## Calculated density and mean nearest-neighbour distance of crystals of space group P4_2/mnm

Listed below are the density and mean nearest-neighbour distance of 15 crystals of space group P4_2/mnm, as calculated with PET-MAD-S 1.6 in UPET. Of the listed quantities, only the mean atomic mass is not a calculated result, since the formula fixes it.

```
crystal,density (g/cm³),mean nearest-neighbour distance (Å),mean atomic mass (u)
SiO2,4.3,1.76,20.0
AlN,3.1,1.86,20.5
AlP,2.2,2.35,29.0
Li2PtF6,5.5,1.96,35.9
ZrO2,5.3,2.11,41.1
BeSe,4.1,2.22,44.0
In2MoO6,6.3,1.96,46.8
PdF2,6.0,2.02,48.1
AlAs,3.5,2.44,51.0
MgTa2O6,7.8,1.99,53.6
ZnSe,5.0,2.43,72.2
AlSb,4.0,2.66,74.4
MgTe,3.6,2.78,76.0
PbCl2,4.6,2.89,92.7
Au2C,14.7,2.12,135.3
```

Crystals with a larger mean nearest-neighbour distance mostly have a higher mean atomic mass as well, though the rule does not hold for every pair. One exception is AlP: its mean nearest-neighbour distance is larger than that of MgTa2O6 (2.35 Å against 1.99 Å), yet its mean atomic mass is lower, at 29.0 u against 53.6 u. At the top end of the mean nearest-neighbour distance range stands PbCl2 with 2.89 Å. The bottom end is SiO2 with 1.76 Å. For ZrO2 the mean nearest-neighbour distance is 2.11 Å, for Au2C it is 2.12 Å, almost the same. The mean atomic mass differs clearly, with 41.1 u for ZrO2 and 135.3 u for Au2C.